# Results for the formation energy, volume per atom and density of crystals that contain carbon

For 12 crystals that contain carbon, the formation energy, volume per atom and density were computed at the SevenNet-l3i5 level with SevenNet. The values are given in the table.

```
crystal	structure	formation energy (eV/atom)	volume per atom (Å³)	density (g/cm³)
Si3CO8	Fmm2	-2.236	15.7	2.0
Zr3Hf2NbC3N3	P31m	-1.201	12.3	9.0
ZrHf2C3	Cmmm	-0.953	12.8	10.5
ZrHfC2	P4/nmm	-0.933	12.9	9.5
TaNb2CN2	I4mm	-0.831	11.2	10.1
ZrTa3C4	R-3m	-0.718	11.7	12.1
Nb2AsC	P6_3/mmc	-0.656	14.6	7.8
Ta2NbV2C5	Immm	-0.483	10.6	9.7
Ta2WC3	C2/m	-0.366	11.0	14.6
RuW3CN3	P3m1	-0.017	10.6	13.8
Re3C	Cmcm	0.097	12.7	18.7
TiSi2GeSn2C2	P3m1	0.497	19.1	4.8
```

The data showed a general tendency for the volume per atom to be smaller where the density was higher. The comparison of Re3C with Ta2NbV2C5 ran counter to this: a density of 18.7 g/cm³ against 9.7 g/cm³ came with a volume per atom of 12.7 Å³ against 10.6 Å³, so the volume per atom of Re3C was larger. The comparison of Re3C and Ta2NbV2C5 showed that the larger volume per atom of Re3C was outweighed by its heavier atoms. Its mean atomic mass was 142.7 u, against 61.7 u, and since density is mean atomic mass divided by volume per atom, Re3C was the denser of the two. The calculations placed Re3C at the top of the range in density, with 18.7 g/cm³, and Si3CO8 at the bottom, with 2.0 g/cm³.